Listed here are 6 crystals of space group P4mm together with their elastic constant C13, maximum zone-centre phonon frequency without LO shift, density and elastic constant C33. The values come from PBEsol calculations run in VASP 6.6.1.

```
crystal     C13 (GPa)  max. phonon at Γ, no LO shift (cm⁻¹)  density (g/cm³)  C33 (GPa)
TiPbTeO2           68                                 418.6            7.199     107.08
TiAlCoPt          161                                 397.7           10.078     292.00
CaIn2Si2           20                                 324.8            3.988      62.31
TiAlCoAg          124                                 316.8            7.163     181.87
ZnAlPb             42                                 222.1            7.514      83.44
NaLiAg2Se2         32                                 206.9            5.647      62.15
```

The elastic constant C13 ranges from 20 GPa for CaIn2Si2 to 161 GPa for TiAlCoPt. In most cases, a crystal whose elastic constant C13 is higher also has a higher elastic constant C33. One exception is NaLiAg2Se2. Its elastic constant C13 of 32 GPa is higher than the 20 GPa of CaIn2Si2, but its elastic constant C33, 62.15 GPa, is lower than that of CaIn2Si2, 62.31 GPa. The 3 crystals that contain titanium have a mean elastic constant C13 of 118 GPa, while the others have a mean of 31 GPa.